### Table of elastic constant C11 and elastic constant C13 for crystals that contain copper

For 11 crystals that contain copper I calculated the elastic constant C11 and elastic constant C13 with MACE-MPA-0, running the calculations in MACE. The results are in the table that follows. The column for mean atomic mass needs no calculation. It follows from the formula of each crystal.

| crystal | C11 (GPa) | mean atomic mass (u) | C13 (GPa) |
|---|---|---|---|
| TiAl2Cu (P4/mmm) | 199.66 | 41.3 | 99.75 |
| AlInCu2O4 (P-3m1) | 172.79 | 41.6 | 87.83 |
| Ga3CuP2S2 (P-4m2) | 134.19 | 49.8 | 58.28 |
| SrCuN (P6_3/mmc) | 137.78 | 55.1 | 38.10 |
| Cu2SeS (P-6m2) | 108.33 | 59.5 | 74.67 |
| Co2Cu (I4/mmm) | 291.28 | 60.5 | 133.99 |
| CaCuSe2 (P4/mmm) | 104.67 | 65.4 | 16.52 |
| Al3Cu2Pt (P4/mmm) | 117.36 | 67.2 | 121.44 |
| CuPtS2 (P-3m1) | 76.81 | 80.7 | 79.66 |
| Ca2GaCuTe4 (I-42m) | 31.25 | 90.5 | 27.78 |
| Cu2Ag3AuSn2 (R3m) | 110.09 | 110.6 | 68.00 |

I find the highest elastic constant C11 for Co2Cu, 291.28 GPa, and the lowest for Ca2GaCuTe4, 31.25 GPa. A higher elastic constant C11 usually goes with a lower mean atomic mass here. Co2Cu and Ga3CuP2S2 go against this: with 291.28 GPa against 134.19 GPa, Co2Cu has the higher elastic constant C11, while its mean atomic mass (60.5 u) is higher than that of Ga3CuP2S2 (49.8 u). Comparing Al3Cu2Pt with Cu2SeS gives another exception. With 117.36 GPa against 108.33 GPa, the elastic constant C11 of Al3Cu2Pt is higher, whereas its mean atomic mass is higher: 67.2 u against 59.5 u. I find almost the same elastic constant C11 for Cu2SeS and Cu2Ag3AuSn2, 108.33 GPa against 110.09 GPa, while the mean atomic mass differs clearly: 59.5 u against 110.6 u.